Crystals that contain oxygen: band gaps

We calculate the band gaps of 8 crystals that contain oxygen with LDA, using FLEUR, and collect the results below. Before these runs, PBEsol relaxes each crystal structure. Unlike the other columns, the mean atomic mass follows from the formula rather than from the calculations.

| crystal | structure | band gap (eV) | mean atomic mass (u) |
|---|---|---|---|
| RuO2 | Pa-3 | 0.00 | 44 |
| HfGe2SnO8 | Cmm2 | 1.75 | 48 |
| LaNbO4 | P-4m2 | 1.32 | 49 |
| NbO | Pm-3m | 0.00 | 54 |
| YTaS2O2 | R-3m | 0.00 | 61 |
| BaPbO3 | Imma | 0.25 | 79 |
| SrIrPb2O6 | Fm-3m | 0.00 | 79 |
| HfPbO3 | cubic perovskite | 2.37 | 87 |

These results do not tie the band gap to the mean atomic mass in any consistent way.